The table lists gap between filled and empty levels and maximum atomic spin moment for 8 point defects in crystals that contain oxygen. All values were calculated with HSE06@PBE in GPAW. Structures were taken from an earlier relaxation with r2SCAN+D3(BJ).

```
crystal	crystal structure	defect	gap between filled and empty levels (eV)	max. spin moment of an atom (μB)
Mg2H2O3	P-3m1	N-doped, cell of 28 atoms	2.236	0.28
As3H5O10	P-1	H vacancy (site 1 of 3), cell of 35 atoms	2.218	0.42
AgNO2	Imm2	N vacancy, cell of 31 atoms	1.847	0.30
ZrO2	CdI2 type	5.56% N	1.818	0.26
AsPO4	Pnma	Ge-doped, cell of 48 atoms	1.731	0.41
SiO2	I4/mcm	Sb-doped, cell of 24 atoms	1.450	0.24
Mg3H4O5	P-3m1	Sb-doped, cell of 48 atoms	1.144	0.27
HgO	Pnma	P-doped, cell of 32 atoms	1.078	0.21
```

The maximum atomic spin moment and the gap between filled and empty levels tend to increase together in this table. Compare Ge-doped AsPO4 with N-doped Mg2H2O3. The maximum atomic spin moment is 0.41 μB for Ge-doped AsPO4 and 0.28 μB for N-doped Mg2H2O3. The gap between filled and empty levels is 1.731 eV for Ge-doped AsPO4 and 2.236 eV for N-doped Mg2H2O3, so Ge-doped AsPO4 has the smaller gap between filled and empty levels despite its larger maximum atomic spin moment. Of all crystals listed, the H vacancy in As3H5O10 has the largest maximum atomic spin moment (0.42 μB) and P-doped HgO the smallest (0.21 μB).